**Crystals that contain zinc: mean nearest-neighbour distance, density of states near the Fermi level and density**

Using r2SCAN+D3(BJ)-ATM as implemented in the unnamed plane-wave code, the mean nearest-neighbour distance, density of states near the Fermi level and density were calculated for 9 crystals that contain zinc. The results are shown below. The mean atomic mass is not a result of the calculations. It follows directly from the chemical formula.

\begin{tabular}{lrrrrr}
\hline
crystal & structure & mean atomic mass (u) & mean nearest-neighbour distance (Å) & DOS within 0.2 eV of the Fermi level (states/eV per atom) & density (g/cm³) \\
\hline
LaZnTl & P6\_3/mmc & 136.2 & 2.9539 & 0.48 & 8.8 \\
DyZnTl & P6\_3/mmc & 144.1 & 2.8728 & 1.30 & 10.5 \\
ScZnTl & P6\_3/mmc & 104.9 & 2.7942 & 0.63 & 8.7 \\
Zn3Ag3Ge2 & Pmm2 & 83.1 & 2.7702 & 0.30 & 8.5 \\
ZnAg & CsCl type & 86.6 & 2.7103 & 0.23 & 9.4 \\
ZrZnAgC2 & I-4m2 & 57.7 & 2.1149 & 0.41 & 5.1 \\
ZnSnN2 & P-6m2 & 53.0 & 1.9795 & 0.23 & 6.0 \\
ZnGeN2 & P-6m2 & 41.5 & 1.8620 & 0.34 & 5.4 \\
ZnSiN2 & P-6m2 & 30.4 & 1.8009 & 0.26 & 4.4 \\
\hline
\end{tabular}

Crystals with a larger mean nearest-neighbour distance mostly have a higher density of states near the Fermi level as well. Check ZnAg and ZnGeN2 for yourself. ZnAg has the larger mean nearest-neighbour distance (2.7103 Å, against 1.8620 Å for ZnGeN2), yet its density of states near the Fermi level (0.23 states/eV per atom) is lower than that of ZnGeN2 (0.34 states/eV per atom). In the series ZnSiN2 0.26 states/eV per atom, ZnGeN2 0.34 states/eV per atom, ZnSnN2 0.23 states/eV per atom, only one element changes, but the density of states near the Fermi level neither rises nor falls all the way.